Calculated formation energy, density and mean nearest-neighbour distance for crystals of space group I4/mmm

We calculated the formation energy, density and mean nearest-neighbour distance of 9 crystals of space group I4/mmm with r2SCAN, using the unnamed code. The table collects the results. The column with the mean atomic mass needs no calculation. The formula fixes it.

| crystal | formation energy (eV/atom) | density (g/cm³) | mean nearest-neighbour distance (Å) | mean atomic mass (u) |
|---|---|---|---|---|
| Ba4Hf2TiNbO12 | -3.451 | 7.372 | 2.20 | 62.0 |
| Ba2Ti2S5O | -2.125 | 4.376 | 2.45 | 54.7 |
| In4Cu | 0.060 | 7.734 | 3.00 | 104.6 |
| BaAg2Ge2 | -0.360 | 7.199 | 2.79 | 99.7 |
| Al3GaP2N2 | -0.128 | 3.942 | 2.30 | 30.1 |
| Al8Co | -0.060 | 3.419 | 2.66 | 30.5 |
| MgZn4O5 | -1.819 | 6.301 | 2.12 | 36.6 |
| Ta8Co | 0.009 | 16.236 | 2.78 | 167.4 |
| La2BiO2 | -2.929 | 7.277 | 2.64 | 103.8 |

Crystals with a higher density mostly have a higher mean atomic mass too. Compare Ba4Hf2TiNbO12 and BaAg2Ge2. The density of Ba4Hf2TiNbO12 is higher, 7.372 g/cm³ against 7.199 g/cm³, but its mean atomic mass is lower: 62.0 u against 99.7 u. To get the density, divide the mean atomic mass by the volume per atom. In u and Å³, the factor 1.6605 turns this into g/cm³. The density ranges from 3.419 g/cm³ for Al8Co up to 16.236 g/cm³ for Ta8Co.

These results say nothing about whether every crystal here can actually be made. Some exist only on paper.